# Point defects in crystals that contain zinc: change in volume per atom and maximum gap near the Fermi level

The following table contains calculated values: the change in volume per atom and maximum gap near the Fermi level of 17 point defects in crystals that contain zinc, obtained with PBEsol in Quantum ESPRESSO.

```
crystal,crystal structure,defect,change in volume (%),max. gap near the Fermi level (eV)
ZnO,wurtzite,"F-doped, cell of 36 atoms",1.740,0.639
Rb3KZnP2,R3m,12.5% Se,2.672,0.561
MgZnO2,R-3m,"N-doped, cell of 28 atoms",0.406,2.137
MgZn2O3,P3m1,"H-doped, cell of 24 atoms",1.782,1.524
ZnIn2Se4,I-4,"Hg-doped, cell of 35 atoms",-0.716,0.835
Zn3In2O6,R3m,11.1% Al,-0.731,0.675
ZnSnO3,R-3,"Ga-doped, cell of 40 atoms",0.422,1.242
ZnSiN2,R3m,"Ga-doped, cell of 28 atoms",0.964,0.921
MgZn5O6,R3,8.33% Cl,5.798,1.013
ZnCd4Se5,I-4m2,20% P,-2.962,0.399
ZnS,P6_3mc,"As-doped, cell of 48 atoms",0.628,1.620
ZnSe,wurtzite,"Cl-doped, cell of 36 atoms",0.783,1.234
Mg3ZnCd2Se6,Cm,8.33% P,-0.714,1.278
ZnHgS2,P3m1,25% Ga,-1.315,0.521
Sr2ZnN2,I4/mmm,"Ag-doped, cell of 25 atoms",0.216,0.802
BaZnAsF,P4/nmm,12.5% O,0.988,0.358
MgZnCd2O4,Pm,"Y-doped, cell of 32 atoms",2.829,0.484
```

For this set, the change in volume per atom and the maximum gap near the Fermi level appear to be unrelated. Averaged over the 4 crystals that contain selenium, the change in volume per atom is -0.902 %. For the remaining crystals the mean is 1.261 %.